Listed here are 8 films with (010) faces that contain germanium together with their surface energy relative to the bulk and H2, band gap and ionisation energy, which were computed with PBEsol using VASP 6.6.1.

| crystal | crystal structure | film | surface energy against bulk and H2 (J/m²) | band gap (eV) | ionisation energy (eV) |
|---|---|---|---|---|---|
| Ge5Sn(010) | Imm2 | 12.4 Å, H-capped | 0.350 | 0.22 | 4.173 |
| Si2Ge3Sn(010) | Imm2 | 6.1 Å, H-capped | 0.247 | 0.91 | 4.239 |
| SiGe4Sn(010) | Imm2 | 6.2 Å, H-capped | 0.314 | 0.95 | 4.466 |
| Si3Ge2Sn(010) | Imm2 | 6.0 Å, H-capped | 0.247 | 1.01 | 4.510 |
| Si3Ge(010) | Pmc2_1 | 6.7 Å, H-capped | 0.227 | 0.97 | 4.562 |
| SiGe(010) | Ama2 | 11.1 Å, H-capped | 0.509 | 0.99 | 4.715 |
| Si4GeSn(010) | Imm2 | 4.0 Å, H-capped | 0.216 | 1.48 | 4.760 |
| SiGe2Sn(010) | Fmm2 | 4.9 Å, H-capped | 0.409 | 1.31 | 4.978 |

The ionisation energy is highest for SiGe2Sn(010), at 4.978 eV, and lowest for Ge5Sn(010), at 4.173 eV. There is a general tendency for the ionisation energy to be higher in crystals whose band gap is larger. This is not without exceptions. Si3Ge2Sn(010), whose band gap of 1.01 eV is larger than that of Si3Ge(010) (0.97 eV), has an ionisation energy of 4.510 eV, which is lower than the 4.562 eV of Si3Ge(010).